Calculated density of states near the Fermi level and change in volume per atom of point defects in crystals that contain platinum

Calculated values of density of states near the Fermi level and change in volume per atom are given for 9 point defects in crystals that contain platinum. All calculations were carried out in VASP at the PBEsol level.

| crystal | crystal structure | defect | DOS within 0.4 eV of the Fermi level (states/eV per atom) | change in volume (%) |
|---|---|---|---|---|
| In2Pt | antifluorite | Al-doped, cell of 24 atoms | 0.4 | −1.191 |
| Al2Cu3Pt5 | C2/m | 20% Zn | 0.5 | −0.764 |
| NiPt | P4/mmm | Pd-doped, cell of 32 atoms | 1.5 | −0.125 |
| Al8CuPt3 | Cmmm | Ga-doped, cell of 24 atoms | 0.4 | 0.061 |
| Pt2SiGe | P2_1/m | 25% Zn | 0.3 | 0.660 |
| MnFePt6 | P4/mmm | 8.33% Ag | 0.9 | 0.799 |
| Pt2MoSi3 | Pmc2_1 | As-doped, cell of 24 atoms | 0.2 | 1.019 |
| PdPt3Si3Ge | Pm | 16.7% As, +1.5% biaxial strain in the (100) plane | 0.3 | 1.192 |
| Al3NiPt | P3m1 | Ga-doped, cell of 30 atoms | 0.2 | 2.124 |

In general, a larger change in volume per atom goes with a lower density of states near the Fermi level in this table, although the relation does not hold for every pair. One deviation is found for MnFePt6 with 8.33% Ag and Al-doped In2Pt. The change in volume per atom is 0.799 % for MnFePt6 with 8.33% Ag and −1.191 % for Al-doped In2Pt, while the density of states near the Fermi level is 0.9 states/eV per atom and 0.4 states/eV per atom, so the density of states near the Fermi level of MnFePt6 with 8.33% Ag is higher despite its larger change in volume per atom. Among the listed crystals, the change in volume per atom of Ga-doped Al3NiPt is largest and that of Al-doped In2Pt is smallest, with 2.124 % and −1.191 % respectively.